### Table of transverse speed of sound and estimated Vickers hardness for crystals of space group Imm2

Calculations with PBEsol in the unnamed plane-wave code supplied the transverse speed of sound and estimated Vickers hardness of the 9 crystals of space group Imm2 shown in the table.

| crystal | transverse speed of sound (km/s) | estimated Vickers hardness (GPa) |
|---|---|---|
| Ge3Sn3N8 | 4.07 | 18 |
| AlGa2AsN2 | 3.66 | 11 |
| Al3As2P | 3.55 | 6 |
| Ga3AsP2 | 3.29 | 8 |
| Ga5As2P3 | 3.24 | 7 |
| Ga5As4P | 2.97 | 7 |
| Al3Sb2As | 2.78 | 5 |
| GaIn4As2P3 | 2.53 | 5 |
| AlIn2Sb3 | 2.10 | 4 |

Crystals with a higher estimated Vickers hardness generally have a higher transverse speed of sound as well. Take Ga5As2P3 and Al3As2P. The estimated Vickers hardness of Ga5As2P3 is higher, 7 GPa against 6 GPa, but its transverse speed of sound, 3.24 km/s, is lower than that of Al3As2P, 3.55 km/s. The transverse speed of sound is highest for Ge3Sn3N8, with 4.07 km/s, and lowest for AlIn2Sb3, with 2.10 km/s.